Here are 15 crystals that contain iron with their density and mean nearest-neighbour distance, all calculated with PBEsol in Quantum ESPRESSO 7.5.

```
crystal	density (g/cm³)	mean nearest-neighbour distance (Å)
MnFe4Pd2Pt (Pmmm)	11.14	2.563
HfFeSe (half-Heusler)	11.02	2.484
Sc2Hf4FeSb2 (Amm2)	10.09	2.740
FeCo (WC type)	9.71	2.385
FePb3N3 (P6_3/m)	9.30	2.062
MnFe3NiPd (Pm)	9.23	2.412
FeTe (Cmcm)	8.74	2.609
MnFeNi2 (P4/mmm)	8.74	2.476
MnFe2Co (Cmmm)	8.65	2.410
Fe4Co (I4/mmm)	8.48	2.424
V2MnFe (P4/mmm)	7.76	2.450
Ba2FePbO6 (Fm-3m)	7.66	2.127
Fe2S3 (R-3c)	5.27	2.210
CrFeB8 (C2/m)	4.47	1.774
Sr2FeH6 (Fm-3m)	3.99	1.825
```

The density and the mean nearest-neighbour distance mostly go together. A higher density usually comes with a larger mean nearest-neighbour distance. FePb3N3 and V2MnFe go against this: FePb3N3 has the higher density (9.30 g/cm³ against 7.76 g/cm³), yet its mean nearest-neighbour distance is smaller, 2.062 Å against 2.450 Å. FeCo and FeTe break the trend too: FeCo has the higher density (9.71 g/cm³ against 8.74 g/cm³), yet its mean nearest-neighbour distance of 2.385 Å is smaller than the 2.609 Å of FeTe. Of all the crystals here, Sc2Hf4FeSb2 comes out with the largest mean nearest-neighbour distance (2.740 Å), while CrFeB8 has the smallest (1.774 Å).